The values of Poisson's ratio, elastic constant C33, volume per atom and elastic constant C13 shown here for 9 crystals that contain indium were obtained from calculations with PBEsol, run in VASP.

\begin{tabular}{lrrrr}
\hline
crystal & Poisson's ratio & C33 (GPa) & volume per atom (Å³) & C13 (GPa) \\
\hline
Sc2AlInN4 (P3m1) & 0.35 & 155 & 13.509 & 122.04 \\
ScInS2 (R-3m) & 0.26 & 111 & 21.611 & 32.02 \\
GaInSb2 (R3m) & 0.28 & 89 & 31.611 & 26.57 \\
NaInTe2 (R-3m) & 0.27 & 46 & 29.663 & 18.13 \\
InAgS2 (I-42d) & 0.38 & 75 & 23.848 & 56.77 \\
GaIn2Sb2As (P3m1) & 0.29 & 91 & 30.502 & 28.93 \\
Al2InBi3 (P3m1) & 0.30 & 73 & 33.947 & 24.42 \\
GaInCu2S4 (I-42m) & 0.33 & 105 & 19.468 & 68.26 \\
AlGaIn4N6 (P3m1) & 0.31 & 287 & 13.940 & 94.56 \\
\hline
\end{tabular}

There is a general tendency for a higher elastic constant C33 to go with a higher elastic constant C13. A departure from this pattern is seen for GaIn2Sb2As and InAgS2. Their elastic constants C33 are 91 GPa and 75 GPa, so GaIn2Sb2As has the higher elastic constant C33, but the elastic constants C13 are 28.93 GPa and 56.77 GPa, so the elastic constant C13 of GaIn2Sb2As is lower. Averaged over the 3 crystals that contain aluminium, the elastic constant C33 is 172 GPa, while the remaining crystals average 86 GPa. The elastic constant C33 ranges from 46 GPa for NaInTe2 to 287 GPa for AlGaIn4N6. Not every crystal in this set has necessarily been made, and some exist only on paper. Calculations of this kind cannot settle whether they can be.